## Exercise: minimum direct gaps for a set of crystals that contain carbon

The values in the table were not taken from experiment but calculated with WC in Elk: they gave the minimum direct gaps of 9 crystals that contain carbon. We took the crystal structures as previously relaxed with PBEsol. The column for mean atomic mass did not come from the calculations. It was worked out from the formula.

<table>
<tr><th>crystal</th><th>mean atomic mass (u)</th><th>minimum direct gap (eV)</th></tr>
<tr><td>SiC (wurtzite)</td><td>20.0</td><td>3.87</td></tr>
<tr><td>CaC2 (I4/mmm)</td><td>21.4</td><td>2.20</td></tr>
<tr><td>Sc2CF2 (P-3m1)</td><td>28.0</td><td>1.34</td></tr>
<tr><td>TiSi2C3 (P3m1)</td><td>23.3</td><td>1.16</td></tr>
<tr><td>HfSi5C6 (P3m1)</td><td>32.6</td><td>1.08</td></tr>
<tr><td>TiSiC2 (P3m1)</td><td>25.0</td><td>1.03</td></tr>
<tr><td>ZrSiC2 (P6_3mc)</td><td>35.8</td><td>0.85</td></tr>
<tr><td>SnC (P3m1)</td><td>65.4</td><td>0.81</td></tr>
<tr><td>ZrC (zinc blende)</td><td>51.6</td><td>0.49</td></tr>
</table>

As a rule, though not without exceptions, the crystals with the larger minimum direct gap were those with the lower mean atomic mass. One exception was Sc2CF2. Its minimum direct gap of 1.34 eV was larger than the 1.16 eV of TiSi2C3, but its mean atomic mass of 28.0 u was higher than the 23.3 u of TiSi2C3.